**A table of point defects in crystals that contain lanthanum and their change in volume per atom, distance to the site's neighbours and density of states near the Fermi level**

The table lists 14 point defects in crystals that contain lanthanum. For each one it gives the change in volume per atom, distance to the site's neighbours and density of states near the Fermi level. All values were calculated with PBEsol in VASP 6.6.1.

<table>
<tr><th>crystal</th><th>crystal structure</th><th>defect</th><th>change in volume (%)</th><th>mean distance to neighbours (Å)</th><th>DOS within 0.4 eV of the Fermi level (states/eV per atom)</th></tr>
<tr><td>LaRh3B</td><td>Pm-3m</td><td>25% Al</td><td>5.6</td><td>2.316</td><td>0.64</td></tr>
<tr><td>Ba2LaTaCu2O8</td><td>P4/mmm</td><td>In-doped, cell of 28 atoms</td><td>3.0</td><td>2.081</td><td>0.10</td></tr>
<tr><td>La3Si2</td><td>P4/mbm</td><td>Bi-doped, cell of 30 atoms</td><td>2.0</td><td>2.802</td><td>0.98</td></tr>
<tr><td>La2Al7Cu</td><td>P4mm</td><td>10% Ba</td><td>0.8</td><td>3.446</td><td>0.34</td></tr>
<tr><td>LaCrGe3</td><td>P6_3/mmc</td><td>25% Sr</td><td>0.7</td><td>3.151</td><td>0.35</td></tr>
<tr><td>LaB6</td><td>Pm-3m</td><td>Sr-doped, cell of 28 atoms</td><td>0.6</td><td>3.045</td><td>0.12</td></tr>
<tr><td>LaPt5</td><td>P6/mmm</td><td>16.7% Ba</td><td>0.5</td><td>3.378</td><td>0.65</td></tr>
<tr><td>LaIr3B2</td><td>P6/mmm</td><td>16.7% Ba</td><td>0.4</td><td>3.195</td><td>0.37</td></tr>
<tr><td>LaCu2Sn2</td><td>P4/nmm</td><td>12.5% Sb</td><td>-0.1</td><td>2.576</td><td>0.32</td></tr>
<tr><td>La3Al11</td><td>Immm</td><td>Zn-doped, cell of 28 atoms</td><td>-0.2</td><td>3.061</td><td>0.35</td></tr>
<tr><td>CsLaSi4</td><td>C222_1</td><td>12.5% K</td><td>-0.6</td><td>3.679</td><td>0.32</td></tr>
<tr><td>La2Sb</td><td>I4/mmm</td><td>25% Ge, +1.6% biaxial strain in the (001) plane</td><td>-1.8</td><td>3.272</td><td>1.18</td></tr>
<tr><td>LaAu</td><td>Cmcm</td><td>25% Y, −0.5% biaxial strain in the (001) plane</td><td>-2.5</td><td>3.113</td><td>0.81</td></tr>
<tr><td>LaCu5</td><td>P6/mmm</td><td>25% Hf</td><td>-3.3</td><td>3.049</td><td>0.60</td></tr>
</table>

The density of states near the Fermi level and the change in volume per atom show no clear link in this table. LaRh3B with 25% Al and LaPt5 with 16.7% Ba nearly match in density of states near the Fermi level (0.64 states/eV per atom and 0.65 states/eV per atom). Their change in volume per atom values, 5.6 % and 0.5 %, are far apart. At the top for density of states near the Fermi level stands La2Sb with 25% Ge, with 1.18 states/eV per atom. At the bottom stands In-doped Ba2LaTaCu2O8, with 0.10 states/eV per atom.